Substitution energy and maximum atomic spin moment across point defects in crystals that contain phosphorus

Table below has 8 point defects in crystals that contain phosphorus. Columns: substitution energy and maximum atomic spin moment. All values calculated with PBEsol in VASP 6.6.1.

```
crystal,crystal structure,defect,substitution energy (eV),max. spin moment of an atom (μB)
Mn6Ni16P7,Fm-3m,"S-doped, cell of 29 atoms",0.92,3.44
MnNiP,P-62m,"C-doped, cell of 27 atoms",2.85,2.33
GaIn3P4,Amm2,"Ti-doped, cell of 32 atoms",-0.08,0.63
MoPO5,P4/n,"Ge-doped, cell of 28 atoms",2.25,0.60
NbPS4,I-4,"Mo-doped, cell of 48 atoms",1.19,0.56
P,–,"Si-doped, sheet, cell of 32 atoms",1.10,0.20
GaAlP2,R3m,"Sn-doped, +4.5% biaxial strain in the (0001) plane, cell of 28 atoms",2.33,0.17
TaGaCd2P4,Pmm2,"Si-doped, cell of 32 atoms",1.90,0.08
```

S-doped Mn6Ni16P7 has the largest maximum atomic spin moment in the table, 3.44 μB. Si-doped TaGaCd2P4 has the smallest, 0.08 μB. Checked maximum atomic spin moment against substitution energy. No clear relation in this set. Split the table. The 3 crystals that contain gallium have a mean maximum atomic spin moment of 0.29 μB. The remaining ones have 1.43 μB. The defects are neutral. Their energies are for atoms exchanged with the pure elements.